# Computed ionisation energy and minimum direct gap of films with (11-20) faces

The following values are calculated, not measured: ionisation energy and minimum direct gap for 11 films with (11-20) faces, obtained with PBEsol in GPAW.

```
crystal            crystal structure                    film  ionisation energy (eV)  minimum direct gap (eV)
InBSb2(11-20)                   P3m1                   4.0 Å                    4.96                    0.677
Rb4PdPtC4(11-20)               P-3m1                   8.0 Å                    2.61                    0.788
ScAlIn2As4(11-20)               P3m1                   6.3 Å                    5.03                    0.956
SrCaO2(11-20)                  P-6m2                   6.8 Å                    2.22                    1.089
YHSe(11-20)                    P-6m2                   5.7 Å                    4.34                    1.153
Si(11-20)                   P6_3/mmc         9.6 Å, H-capped                    4.73                    1.523
CdPbTeSe(11-20)                 P3m1                   6.9 Å                    5.01                    1.743
ZnCdHgTe3(11-20)                P3m1                   4.5 Å                    5.25                    1.829
Al3SbAs2(11-20)                 P3m1                   4.1 Å                    5.48                    1.848
BN(11-20)                   wurtzite                   5.1 Å                    6.51                    3.861
CsRb2K3Br6(11-20)                  –  7 Å, Rb at the surface                    5.62                    3.913
```

InBSb2(11-20) shows the smallest minimum direct gap (0.677 eV), and CsRb2K3Br6(11-20) the largest (3.913 eV). Crystals with a higher ionisation energy tend to have a larger minimum direct gap as well, although the trend is not strict. One departure from the trend: InBSb2(11-20) has a higher ionisation energy than SrCaO2(11-20) (4.96 eV versus 2.22 eV), while its minimum direct gap is smaller (0.677 eV versus 1.089 eV).